### Table of electron affinity, minimum direct gap and ionisation energy for films with (010) faces

Using SIESTA 5.4.2, the electron affinity, minimum direct gap and ionisation energy of 17 films with (010) faces were calculated with PBE+D3(BJ). The results are tabulated below. All structures had previously been relaxed using PBE.

| crystal | crystal structure | film | electron affinity (eV) | minimum direct gap (eV) | ionisation energy (eV) |
|---|---|---|---|---|---|
| GaAlSb2(010) | Pmc2_1 | 15.2 Å | 3.79 | 0.76 | 4.5 |
| Ga2InN3(010) | Cm | 15.0 Å | 4.35 | 0.78 | 5.1 |
| AlGa2Sb2As(010) | Imm2 | 8.6 Å | 3.74 | 0.88 | 4.6 |
| Al4SbAsP2(010) | Cm | 10.1 Å | 4.36 | 0.89 | 5.1 |
| GaIn2Sb2As(010) | Cm | 9.0 Å | 3.72 | 0.89 | 4.6 |
| In5As2P3(010) | Cm | 8.6 Å | 3.81 | 1.18 | 5.0 |
| Ca4LiGaAs4(010) | Cm | 4.2 Å | 3.00 | 1.25 | 4.2 |
| Ga3AlAs4(010) | Cm | 8.2 Å | 3.81 | 1.43 | 5.0 |
| CuAgS(010) | Cmcm | 6.8 Å | 4.19 | 1.49 | 5.0 |
| Sb4Te5Se(010) | Cm | 4.2 Å | 3.35 | 1.54 | 4.9 |
| Ga5Sb2As3(010) | Cm | 4.2 Å | 3.61 | 1.65 | 5.0 |
| Al3BP4(010) | Cm | 7.4 Å | 3.84 | 1.65 | 5.5 |
| SiGeN2O(010) | Cm | 6.0 Å | 4.75 | 1.68 | 6.4 |
| Al2GaAsP2(010) | Imm2 | 11.8 Å | 4.13 | 1.73 | 5.2 |
| Ga2S3(010) | Cc | 13.1 Å | 4.21 | 1.78 | 6.0 |
| GaInS3(010) | Cm | 7.7 Å | 4.08 | 1.99 | 6.1 |
| ZnSiN2(010) | Pna2_1 | 12.6 Å | 3.40 | 2.81 | 6.0 |

The highest ionisation energy in the table is found for SiGeN2O(010) (6.4 eV), the lowest for Ca4LiGaAs4(010) (4.2 eV). Where the minimum direct gap is larger, the ionisation energy is usually higher too. An exception is seen for Sb4Te5Se(010) and Ga2InN3(010): Sb4Te5Se(010) has the larger minimum direct gap of the two (1.54 eV against 0.78 eV), yet its ionisation energy is lower (4.9 eV against 5.1 eV). A mean ionisation energy of 5.8 eV is found for the 3 crystals that contain nitrogen. For the others, the mean is 5.0 eV. A similar minimum direct gap, 1.65 eV for Ga5Sb2As3(010) and 1.68 eV for SiGeN2O(010), is accompanied by a clearly different ionisation energy: 5.0 eV and 6.4 eV respectively.